### Lattice parameter a and density for a set of crystals of space group I-43m

For this exercise we took 10 crystals of space group I-43m and calculated their lattice parameter a and density with PET-MAD-S 1.6, using UPET 0.3.1. The results are in the table. Note for beginners: the mean atomic mass was obtained from the chemical formula alone, not from the calculations.

```json
[
  {"crystal": "Na3AsS4", "mean atomic mass (u)": 34.02, "a (Å)": 7.0463, "density (g/cm³)": 2.6},
  {"crystal": "Ca4Al6O13", "mean atomic mass (u)": 23.05, "a (Å)": 8.7980, "density (g/cm³)": 2.6},
  {"crystal": "Na3SbS4", "mean atomic mass (u)": 39.87, "a (Å)": 7.1555, "density (g/cm³)": 2.9},
  {"crystal": "Na3VSe4", "mean atomic mass (u)": 54.47, "a (Å)": 7.3274, "density (g/cm³)": 3.7},
  {"crystal": "GaIn3P4", "mean atomic mass (u)": 67.26, "a (Å)": 6.8035, "density (g/cm³)": 5.7},
  {"crystal": "VCu3Se4", "mean atomic mass (u)": 69.68, "a (Å)": 6.6395, "density (g/cm³)": 6.3},
  {"crystal": "NbTl3Se4", "mean atomic mass (u)": 127.74, "a (Å)": 7.9703, "density (g/cm³)": 6.7},
  {"crystal": "VAg3Se4", "mean atomic mass (u)": 86.30, "a (Å)": 6.9903, "density (g/cm³)": 6.7},
  {"crystal": "VTl3Se4", "mean atomic mass (u)": 122.50, "a (Å)": 7.8381, "density (g/cm³)": 6.8},
  {"crystal": "TaTl3Se4", "mean atomic mass (u)": 138.75, "a (Å)": 7.9720, "density (g/cm³)": 7.3}
]
```

Of all the crystals, Ca4Al6O13 had the largest lattice parameter a (8.7980 Å), while VCu3Se4 had the smallest (6.6395 Å). Sorting the crystals by lattice parameter a did not put the mean atomic mass in any clear order. Two crystals with nearly equal lattice parameter a were Na3AsS4 and VAg3Se4 (7.0463 Å and 6.9903 Å). Even so, the mean atomic mass of Na3AsS4 was 34.02 u and that of VAg3Se4 was 86.30 u.